For 9 films with (100) faces that contain gold, we calculated the mean nearest-neighbour distance and surface energy with PET-OMAD-S, using UPET. The results are collected in the table below.

```
crystal          crystal structure    film  mean nearest-neighbour distance (Å)  surface energy (J/m²)
Zr2Au(100)                  I4/mmm   8.3 Å                                2.874                    1.9
Ag8Au(100)                  I4/mmm   4.3 Å                                2.759                    1.3
LaAl3Au(100)                  I4mm   4.4 Å                                2.669                    1.2
Cu2AuPdSn2(100)               I4mm   4.0 Å                                2.560                    1.1
InAu3(100)                  I4/mmm   8.3 Å                                2.862                    1.0
Cu2AgAuSn2(100)               I4mm   8.2 Å                                2.624                    0.9
Li2Au5(100)                   C2/m  14.0 Å                                2.704                    0.9
Ca2Au2Pb(100)               P4/mbm  11.9 Å                                2.931                    0.8
AuRhPb4(100)                  I422  10.7 Å                                2.810                    0.5
```

Within this table, the surface energy and the mean nearest-neighbour distance show no clear relation. The mean nearest-neighbour distance ranges from 2.560 Å for Cu2AuPdSn2(100) to 2.931 Å for Ca2Au2Pb(100).